For 15 films that contain ruthenium, the work function and surface energy were calculated with PBEsol, using GPAW 26.7.0, and are collected in the table that follows.

```
crystal           crystal structure    film  work function (eV)  surface energy (J/m²)
MgZrGaRu(110)                 F-43m   6.8 Å                 4.0                   1.61
TiTa2Ru3(101)                P4/mmm   5.8 Å                 4.2                   2.94
SrHfRu4Si4(010)                C2/m   4.1 Å                 4.2                   2.13
Al4CuRu(100)                   I422   5.9 Å                 4.3                   1.86
RuO2(001)                    rutile   7.7 Å                 4.4                   1.99
NiRuSiGe(001)                  P2_1   4.6 Å                 4.5                   2.17
TiRu(110)                 CsCl type  12.9 Å                 4.6                   2.83
Al4CoRh2Ru(110)                P4mm   8.3 Å                 4.9                   2.32
Al6Co2RhRu3(100)               P2/m  12.4 Å                 4.9                   2.54
AlCuRu2(100)                 Pmn2_1   6.5 Å                 4.9                   1.87
NiRuMo(001)                    C2/m   6.0 Å                 4.9                   3.30
NiRuSi4(101)                 P4/mmm   9.5 Å                 5.0                   1.38
RuS2(100)                      Pnnm   6.8 Å                 5.0                   2.11
RuWO4(010)                     Cmmm  10.3 Å                 5.2                   1.19
Ni3Ru(100)                     Pmmn   4.1 Å                 5.3                   2.30
```

No clear tendency links the surface energy with the work function in this set of crystals.